For 6 crystals of space group P6/mmm, the table gives electronic permittivity, maximum zone-centre phonon frequency without LO shift, static permittivity and minimum direct gap. The values come from PBEsol calculations that I run in VASP 6.6.1.

```
crystal  electronic relative permittivity  max. phonon at Γ, no LO shift (cm⁻¹)  static relative permittivity  minimum direct gap (eV)
Li3P                                5.317                                549.52                           8.3                    1.462
Lu2O3                               3.431                                690.80                          10.2                    2.289
Y2O3                                3.533                                645.38                          11.1                    2.129
Sc2O3                               4.117                                715.37                          13.5                    1.739
LaH2F                               3.985                               1121.95                          15.3                    2.323
La2O3                               3.723                                567.16                          20.1                    1.931
```

On the whole, the maximum zone-centre phonon frequency without LO shift rises with the minimum direct gap: where the minimum direct gap is larger, the maximum zone-centre phonon frequency without LO shift tends to be higher too. Compare Y2O3 with Sc2O3. The minimum direct gap is 2.129 eV for Y2O3 and 1.739 eV for Sc2O3. The maximum zone-centre phonon frequency without LO shift is 645.38 cm⁻¹ and 715.37 cm⁻¹. So Y2O3 has the larger minimum direct gap and yet the lower maximum zone-centre phonon frequency without LO shift.

With one element going down a group (Sc2O3 1.739 eV, Y2O3 2.129 eV, La2O3 1.931 eV), the minimum direct gap changes direction along the way. The minimum direct gap is largest for LaH2F, at 2.323 eV, and smallest for Li3P, at 1.462 eV.